# Films with (110) faces and their minimum direct gap and electron affinity

I ran PBEsol+D3 calculations in GPAW for 6 films with (110) faces. The table gives their minimum direct gap and electron affinity. The crystal structures had been relaxed beforehand with PBE, a different method from the one used here.

| crystal | crystal structure | film | minimum direct gap (eV) | electron affinity (eV) |
|---|---|---|---|---|
| InCuSe2(110) | I-42d | 8.3 Å | 0.57 | 4.491 |
| CuInS2(110) | I-42d | 3.9 Å | 1.36 | 4.126 |
| GeSnO4(110) | I4_1md | 9.4 Å | 1.45 | 6.516 |
| Li2O(110) | antifluorite | 13.1 Å | 3.48 | 1.394 |
| SiO2(110) | C222_1 | 4.4 Å | 5.79 | 2.308 |
| LiBO2(110) | I-42d | 8.9 Å | 6.10 | 0.565 |

- For minimum direct gap, LiBO2(110) is at the top with 6.10 eV. InCuSe2(110) is at the bottom with 0.57 eV.
- Crystals with a larger electron affinity mostly have a smaller minimum direct gap. It is a tendency, not a strict rule.
- GeSnO4(110) and InCuSe2(110) go against this. GeSnO4(110) has the larger electron affinity, 6.516 eV against 4.491 eV. Yet its minimum direct gap is larger, 1.45 eV against 0.57 eV.